### Table: band gaps of crystals of space group P-3m1 that contain tellurium

Listed below are the band gaps of 6 crystals of space group P-3m1 that contain tellurium, as calculated with LDA in FLEUR MaX-R8.1. Before these calculations, all structures were relaxed with r2SCAN+D3(BJ). The mean atomic mass in the table is not a calculated result. It follows directly from the formula.

```
crystal    mean atomic mass (u)  band gap (eV)
PtTeSe                    133.9            0.0
BTe                        69.2            1.5
Al2TeSe                    65.1            0.9
Bi2Sb4Te9                 136.9            0.2
ZrSnTe4                   120.1            0.0
Ga2TeSe                    86.5            0.4
```

In most cases, the crystal with the higher mean atomic mass has the smaller band gap. An exception: Bi2Sb4Te9 has a mean atomic mass of 136.9 u and ZrSnTe4 one of 120.1 u, so the mean atomic mass of Bi2Sb4Te9 is higher. Even so, the band gap of Bi2Sb4Te9 (0.2 eV) is larger than that of ZrSnTe4 (0.0 eV).